Below you will find 15 crystals that contain magnesium, each with its elastic constant C11, Debye temperature and longitudinal speed of sound. These numbers were calculated, not measured: the method is PET-OMAD-S, and the program is UPET 0.3.1.

<table>
<tr><th>crystal</th><th>structure</th><th>C11 (GPa)</th><th>elastic Debye temperature (K)</th><th>longitudinal speed of sound (km/s)</th></tr>
<tr><td>Mg3ZnO4</td><td>P4/mmm</td><td>336.15</td><td>787</td><td>8.528</td></tr>
<tr><td>MgCO3</td><td>R-3c</td><td>263.72</td><td>769</td><td>8.291</td></tr>
<tr><td>MgS</td><td>rock salt</td><td>144.80</td><td>569</td><td>7.296</td></tr>
<tr><td>MgO</td><td>wurtzite</td><td>192.10</td><td>562</td><td>7.778</td></tr>
<tr><td>MgNi3C</td><td>Pm-3m</td><td>352.35</td><td>508</td><td>6.559</td></tr>
<tr><td>Mg4AlSb</td><td>R-3m</td><td>74.03</td><td>342</td><td>5.198</td></tr>
<tr><td>CaMg10Cd</td><td>P6/mmm</td><td>52.43</td><td>305</td><td>4.887</td></tr>
<tr><td>Mg4CdS5</td><td>R3m</td><td>80.41</td><td>294</td><td>5.436</td></tr>
<tr><td>MgHfAs2</td><td>R-3m</td><td>140.31</td><td>290</td><td>4.277</td></tr>
<tr><td>SrMg2InGe</td><td>I4mm</td><td>65.62</td><td>282</td><td>4.234</td></tr>
<tr><td>MgHg2N2</td><td>P-3m1</td><td>156.36</td><td>274</td><td>3.939</td></tr>
<tr><td>Mg4TlSb</td><td>R-3m</td><td>74.98</td><td>265</td><td>4.088</td></tr>
<tr><td>MgHgS2</td><td>P-4m2</td><td>85.66</td><td>208</td><td>3.942</td></tr>
<tr><td>MgCd3Te2S2</td><td>R3m</td><td>69.62</td><td>188</td><td>3.670</td></tr>
<tr><td>MgZnHgTe3</td><td>P3m1</td><td>59.69</td><td>159</td><td>3.143</td></tr>
</table>

Of all the crystals in the table, MgNi3C has the highest elastic constant C11, 352.35 GPa, and CaMg10Cd has the lowest, 52.43 GPa. There is a tendency here: a higher longitudinal speed of sound usually goes along with a higher elastic constant C11.

The trend is not followed by Mg4AlSb and MgHg2N2. The longitudinal speed of sound of Mg4AlSb is higher (5.198 km/s, against 3.939 km/s for MgHg2N2), while the elastic constant C11 of Mg4AlSb, at 74.03 GPa, is lower than the 156.36 GPa of MgHg2N2. A further exception shows up when we compare CaMg10Cd with MgHgS2. Even though CaMg10Cd has the higher longitudinal speed of sound of the two (4.887 km/s versus 3.942 km/s), the elastic constant C11 of CaMg10Cd is lower, with 52.43 GPa while MgHgS2 reaches 85.66 GPa. On average, the elastic constant C11 is 263.99 GPa for the 3 crystals that contain oxygen and 113.02 GPa for the remaining ones.